This entry collects work function and density of states near the Fermi level of 11 films with (110) faces that contain silicon, each obtained with r2SCAN in VASP. The geometries were relaxed with PBEsol prior to these calculations.

```
crystal             crystal structure                     film  work function (eV)  DOS within 0.2 eV of the Fermi level (states/eV per atom)
NiSi2(110)                   fluorite                    7.6 Å               4.622                                                      0.240
Zr3AlSi2(110)                       –  10 Å, Al at the surface               4.143                                                      0.571
Ti7Ru14Si5Pb2(110)                  –  15 Å, Pb at the surface               4.141                                                      0.411
WMoSi4(110)                      Cmme                    7.8 Å               4.892                                                      0.410
FeCoSi4(110)                        –   8 Å, Co at the surface               4.887                                                      0.727
Zr3Si2Ge(110)                       –  10 Å, Ge at the surface               4.415                                                      0.319
NiPdSi2(110)                   P2_1/m                    8.6 Å               4.681                                                      0.302
HfTiSi4(110)                     F222                    8.4 Å               4.122                                                      0.545
CoSi2(110)                   fluorite                    9.4 Å               4.946                                                      0.516
Ru2SiGe(110)                   P4/mmm                    8.3 Å               4.823                                                      0.386
VW2Si6(110)                      Immm                    8.8 Å               5.074                                                      0.514
```

In this set, work functions and densities of states near the Fermi level vary without any clear connection. The densities of states near the Fermi level span 0.240 states/eV per atom (NiSi2(110)) to 0.727 states/eV per atom (FeCoSi4(110)).